Electron affinity, band gap and ionisation energy of films that contain phosphorus

Values of electron affinity, band gap and ionisation energy for 18 films that contain phosphorus. They were calculated in GPAW 26.7.0 with PBE+D3(BJ). Geometries were not relaxed here. They were taken from a relaxation with PBEsol.

```
crystal           crystal structure    film  electron affinity (eV)  band gap (eV)  ionisation energy (eV)
Al2InAsP2(100)                 Imm2   4.0 Å                   3.683            2.0                     5.7
Al4AsP3(010)                     Cm   9.8 Å                   4.689            0.9                     5.6
Al2GaAs2P(11-20)               P3m1   4.0 Å                   3.707            1.9                     5.6
AlGaInP3(010)                  Imm2   4.0 Å                   3.790            1.7                     5.5
AlInAsP(11-20)                  R3m   4.1 Å                   3.482            1.9                     5.4
InBP2(11-20)                    R3m   3.6 Å                   4.170            1.2                     5.4
GaP(110)                zinc blende   9.6 Å                   4.283            1.0                     5.3
Al5AsP4(100)                    I-4   8.7 Å                   4.661            0.6                     5.2
GaIn2P3(100)                  I-4m2   8.1 Å                   3.998            1.2                     5.2
Ga2AsP(010)                      Cm  11.7 Å                   3.897            1.3                     5.2
InP(110)                zinc blende  12.5 Å                   4.059            1.1                     5.2
GaTlAsP(11-20)                  R3m   4.1 Å                   3.941            1.2                     5.2
Ga3SbAsP(11-20)                P3m1   4.1 Å                   3.470            1.6                     5.0
AlGaSbP(11-20)                 P3m1   6.1 Å                   4.597            0.4                     5.0
Ga2InAs2P(100)                 Imm2   8.1 Å                   3.940            1.1                     5.0
BP(10-10)                  wurtzite  16.5 Å                   4.465            0.4                     4.9
Sb2PClO(100)                 P4/nmm   3.9 Å                   3.858            0.8                     4.7
BiP(11-20)                      R3m  10.2 Å                   3.993            0.3                     4.3
```

The largest electron affinity is that of Al4AsP3(010), at 4.689 eV. The smallest electron affinity is that of Ga3SbAsP(11-20), at 3.470 eV. There is a tendency here. Crystals with a larger band gap usually have a smaller electron affinity. Compare InBP2(11-20) with Sb2PClO(100). InBP2(11-20) has the larger band gap (1.2 eV against 0.8 eV), but its electron affinity is larger (4.170 eV against 3.858 eV). A further case runs against the trend. Al4AsP3(010) has a larger band gap than BiP(11-20) (0.9 eV and 0.3 eV). Even so, the electron affinity of Al4AsP3(010) is larger than that of BiP(11-20) (4.689 eV and 3.993 eV).